For 10 crystals of three elements, the table shows degree of spin polarisation near the Fermi level and density of states near the Fermi level. These are results of revTPSS calculations run in VASP. Before these calculations, each structure was relaxed using PBEsol. The column of mean atomic mass needs no calculation, only the formula.

```
crystal   structure  degree of spin polarisation (%)  mean atomic mass (u)  DOS within 0.2 eV of the Fermi level (states/eV per atom)
FeCO3          R-3c                              100                  23.2                                                       0.81
NbVO4          Cmmm                               80                  34.6                                                       0.43
Fe3NiB2        Fmm2                               13                  41.3                                                       0.58
Fe3CoNi         R3m                               46                  57.0                                                       1.08
MnFeNi6      P4/mmm                               40                  57.9                                                       0.63
BiFeO3          R3m                               58                  62.6                                                       0.51
AlNi6Pt      P4/mmm                               59                  71.8                                                       1.32
Co5AuSn2       Amm2                               50                  91.1                                                       0.99
Co2NiPt        Cmmm                               66                  92.9                                                       0.92
Co4PdPt3       Pmmm                               61                 115.9                                                       0.94
```

Of the crystals listed, FeCO3 has the highest degree of spin polarisation near the Fermi level (100 %). The lowest belongs to Fe3NiB2 (13 %). There is no clear relation between the degree of spin polarisation near the Fermi level and the density of states near the Fermi level in this table. BiFeO3 (58 %) and AlNi6Pt (59 %) are close in degree of spin polarisation near the Fermi level, yet their density of states near the Fermi level values, 0.51 states/eV per atom and 1.32 states/eV per atom, differ clearly.